Crystals of three elements compared by maximum atomic spin moment, volume per atom and formation energy

The table lists 11 crystals of three elements with their maximum atomic spin moment, volume per atom and formation energy. We calculate all values with rev-vdW-DF2 in VASP.

| crystal | max. spin moment of an atom (μB) | volume per atom (Å³) | formation energy (eV/atom) |
|---|---|---|---|
| NbMnBr6 (P-31m) | 4.108 | 28.57 | -1.07 |
| NbCrTe4 (P2/m) | 2.575 | 26.12 | -0.26 |
| CrFeBr4 (Cm) | 3.615 | 24.99 | -0.71 |
| MnSbSe3 (C2/m) | 2.731 | 24.00 | -0.26 |
| NiPSe3 (C2/m) | 0.883 | 21.11 | -0.13 |
| HfVS4 (P-3m1) | 1.078 | 19.55 | -1.31 |
| Mn2PCl (P4mm) | 3.338 | 19.11 | -0.22 |
| TiCrS4 (P2/m) | 2.202 | 17.63 | -1.08 |
| Co2PCl (R3m) | 1.567 | 16.55 | -0.18 |
| VClO (Pmmn) | 1.869 | 16.18 | -1.97 |
| MgCuO2 (Cm) | 0.580 | 11.07 | -1.60 |

The table shows a trend. The maximum atomic spin moment is usually larger in crystals whose volume per atom is larger. An exception is NiPSe3 against TiCrS4: NiPSe3 has the larger volume per atom of the two (21.11 Å³ against 17.63 Å³), yet its maximum atomic spin moment of 0.883 μB is smaller than that of TiCrS4 (2.202 μB). MgCuO2 shows the smallest maximum atomic spin moment, 0.580 μB. NbMnBr6 shows the largest, 4.108 μB. Group the crystals. Those that contain manganese (3 of them) average 3.392 μB in maximum atomic spin moment. The remaining ones average 1.796 μB.